Below are LDA values of density of states near the Fermi level, volume per atom and density for 11 crystals that contain hafnium, obtained with ABINIT. Mean atomic masses are taken from the formulas rather than computed.

```
crystal,structure,DOS within 0.2 eV of the Fermi level (states/eV per atom),mean atomic mass (u),volume per atom (Å³),density (g/cm³)
HfAg,P4/nmm,0.50,143.18,18.0,13.181
HfNi2Sn,Heusler,0.50,103.65,14.3,12.020
ZrHfN2,P-6m2,0.25,74.43,11.3,10.955
HfTa2C3,I4/mmm,0.28,96.07,11.0,14.455
Zr2HfC3,I4/mmm,0.14,66.16,12.3,8.931
HfTaN2,P-3m1,0.40,96.86,10.8,14.855
HfN,rock salt,0.29,96.25,11.0,14.538
HfTi2C3,I4/mmm,0.14,51.71,10.5,8.184
HfGaNi2,Heusler,0.68,91.40,12.9,11.749
ZrHfC2,P-6m2,0.14,73.43,12.2,10.024
HfCd,P4/nmm,0.65,145.45,19.7,12.244
```

The 4 crystals that contain carbon have a mean density of states near the Fermi level of 0.18 states/eV per atom, against 0.47 states/eV per atom for the rest. A higher density of states near the Fermi level tends to go with a higher mean atomic mass. Counter to this, the mean atomic mass of HfGaNi2 (91.40 u) is lower than that of HfTaN2 (96.86 u), although HfGaNi2 has the higher density of states near the Fermi level (0.68 states/eV per atom against 0.40 states/eV per atom).